Table of ionisation energy, band gap and electron affinity for films that contain tellurium

Below are 9 films that contain tellurium with their ionisation energy, band gap and electron affinity. The values come from r2SCAN calculations in VASP. The geometries used here come from relaxations with PBEsol.

<table>
<tr><th>crystal</th><th>crystal structure</th><th>film</th><th>ionisation energy (eV)</th><th>band gap (eV)</th><th>electron affinity (eV)</th></tr>
<tr><td>PtSnTe4(110)</td><td>–</td><td>11 Å, Pt at the surface</td><td>4.96</td><td>0.156</td><td>4.8</td></tr>
<tr><td>LaSbTe(100)</td><td>–</td><td>9 Å, Te at the surface</td><td>4.48</td><td>0.321</td><td>4.2</td></tr>
<tr><td>Pb2TeS(110)</td><td>P4/mmm</td><td>9.4 Å</td><td>4.32</td><td>0.402</td><td>3.9</td></tr>
<tr><td>Bi2Sb2Te5Se(010)</td><td>Cm</td><td>8.6 Å</td><td>4.94</td><td>0.807</td><td>4.1</td></tr>
<tr><td>YAgTe2(100)</td><td>P-42_1m</td><td>10.4 Å</td><td>5.44</td><td>0.830</td><td>4.6</td></tr>
<tr><td>Sb4Te5Se(010)</td><td>Cm</td><td>8.5 Å</td><td>4.99</td><td>0.936</td><td>4.1</td></tr>
<tr><td>Ge4SnTe2S3(11-20)</td><td>R3m</td><td>4.0 Å</td><td>5.11</td><td>1.260</td><td>3.8</td></tr>
<tr><td>Mg2ZnHg2Te5(010)</td><td>Cm</td><td>4.5 Å</td><td>5.63</td><td>2.294</td><td>3.3</td></tr>
<tr><td>MgTe(11-20)</td><td>wurtzite</td><td>11.4 Å</td><td>6.18</td><td>3.321</td><td>2.9</td></tr>
</table>

The extremes of ionisation energy are MgTe(11-20) with 6.18 eV and Pb2TeS(110) with 4.32 eV. Where the ionisation energy is higher, the band gap is mostly larger too. Compare PtSnTe4(110) with Pb2TeS(110): the ionisation energy is 4.96 eV and 4.32 eV respectively, so PtSnTe4(110) has the higher ionisation energy, yet its band gap is smaller (0.156 eV against 0.402 eV).